Point defects in crystals that contain aluminium: change in volume per atom and distance to the site's neighbours

Here we look at 6 point defects in crystals that contain aluminium. For each of them the table gives the change in volume per atom and distance to the site's neighbours, calculated with SevenNet-0 in SevenNet 0.13.0.

```
crystal    crystal structure                      defect  change in volume (%)  mean distance to neighbours (Å)
AlGaO3                    Cm                      25% Pb                  8.14                           2.1458
TaNbAl6                 C2/m                    8.33% Sn                  2.45                           2.9376
AlGa2InO6                 R3  Ti-doped, cell of 40 atoms                  0.39                           2.0162
Al2RhRu               P4/mmm                    12.5% Mn                 −0.10                           2.6666
Al                       hcp  Mn-doped, cell of 48 atoms                 −0.93                           2.7774
Al5In3Sb8                 Pm  As-doped, cell of 32 atoms                 −1.65                           2.5716
```

For these crystals the change in volume per atom does not follow the distance to the site's neighbours in any clear way. Of all the crystals listed, TaNbAl6 with 8.33% Sn has the largest distance to the site's neighbours, at 2.9376 Å. The smallest distance to the site's neighbours belongs to Ti-doped AlGa2InO6, at 2.0162 Å.